# Crystals that contain germanium: volume per atom and density

The following data cover 16 crystals that contain germanium. Their volume per atom and density were calculated with PBE, using VASP 6.6.1. Mean atomic masses are taken from the formulae and do not come from the calculations.

| crystal | structure | volume per atom (Å³) | density (g/cm³) | mean atomic mass (u) |
|---|---|---|---|---|
| WGe | P2_13 | 15.69 | 13.6 | 128.24 |
| PdGe4 | P-3m1 | 18.17 | 7.3 | 79.39 |
| Ge7Sn | P-43m | 25.51 | 5.1 | 78.39 |
| GeSe3 | P6_3/mmc | 21.41 | 6.0 | 77.39 |
| RbGe2 | I4/mmm | 29.96 | 4.3 | 76.91 |
| TiMo3Ge8 | Pmmm | 15.59 | 8.1 | 76.40 |
| ZrTiGe4 | Amm2 | 17.46 | 6.8 | 71.60 |
| CoGe | P2_13 | 12.46 | 8.8 | 65.78 |
| Ge4N | P4/mmm | 17.83 | 5.7 | 60.91 |
| GeSn2O3 | Pmn2_1 | 18.19 | 5.4 | 59.67 |
| Ca2Ge3 | I4_132 | 32.44 | 3.1 | 59.61 |
| SiGe2 | Imma | 22.57 | 4.3 | 57.78 |
| Si2Ge3 | Imma | 22.36 | 4.1 | 54.81 |
| GeCl2 | P6/mmm | 21.32 | 3.7 | 47.84 |
| GeN | Fd-3m | 12.37 | 5.8 | 43.32 |
| Na2GeO2 | Cmcm | 15.80 | 3.2 | 30.12 |

The volumes per atom and densities broadly run in opposite directions: crystals with a larger volume per atom mostly show a lower density. GeSe3 is an exception: its volume per atom is larger than that of Na2GeO2 (21.41 Å³ against 15.80 Å³), yet its density is higher (6.0 g/cm³ against 3.2 g/cm³). The atoms of GeSe3 take up more room than those of Na2GeO2, yet GeSe3 is denser. The explanation is the mean atomic mass, 77.39 u for GeSe3 against 30.12 u for Na2GeO2, since density is that mass divided by the volume per atom. The comparison of Ge7Sn with GeCl2 gives a further exception. The volume per atom is 25.51 Å³ for Ge7Sn and 21.32 Å³ for GeCl2, so Ge7Sn has the larger volume per atom, yet its density of 5.1 g/cm³ is higher than the value of 3.7 g/cm³ for GeCl2. With a mean atomic mass of 78.39 u against 47.84 u for GeCl2, Ge7Sn ends up the denser of the pair despite its larger volume per atom. Because density is mean atomic mass divided by volume per atom, the heavier atoms account for this entirely. The largest volume per atom in the table belongs to Ca2Ge3, at 32.44 Å³, and the smallest to GeN, at 12.37 Å³.